## Formation energy, mean nearest-neighbour distance and density in a set of crystals of space group P2_1/m

We calculated the formation energy, mean nearest-neighbour distance and density of 12 crystals of space group P2_1/m with rev-vdW-DF2 in VASP, and the table collects the results. The mean atomic mass was obtained from the chemical formula rather than from the calculations.

```
crystal,mean atomic mass (u),formation energy (eV/atom),mean nearest-neighbour distance (Å),density (g/cm³)
ScHO2,19,-2.74,1.5413,3.59
MoTe2,117,-0.24,2.7454,7.63
Mo2SeS3,61,-0.95,2.4293,5.47
ReWTe4,147,-0.01,2.7206,9.47
SnBiSbTe4,137,-0.21,3.0739,6.81
SnPbO2,89,-1.36,2.2292,7.72
Sn2PbO3,82,-1.40,2.1983,7.24
Ge4Sb3Br3,90,-0.15,2.6743,5.11
SnTeSe,108,-0.23,2.8163,5.97
Sn3S2,84,-0.31,2.7016,5.27
WMoTe3Se,124,-0.26,2.6400,8.44
Sn2SeS,87,-0.53,2.6997,5.57
```

Among these crystals, ScHO2 has the lowest formation energy, −2.74 eV/atom, while that of ReWTe4 is highest, −0.01 eV/atom. Crystals with a higher mean atomic mass mostly have a higher formation energy as well. The tendency does not hold for WMoTe3Se and Ge4Sb3Br3. Although WMoTe3Se has the higher mean atomic mass, 124 u compared with 90 u, its formation energy of −0.26 eV/atom is lower than the −0.15 eV/atom of Ge4Sb3Br3. Another exception is SnPbO2 compared with Sn3S2. Although SnPbO2 has the higher mean atomic mass, 89 u against 84 u for Sn3S2, it has a lower formation energy: −1.36 eV/atom against −0.31 eV/atom. The 3 crystals that contain oxygen have a mean formation energy of −1.83 eV/atom, the others one of −0.32 eV/atom. Although the mean atomic mass of SnPbO2 (89 u) is close to that of Ge4Sb3Br3 (90 u), their formation energies differ clearly: −1.36 eV/atom against −0.15 eV/atom.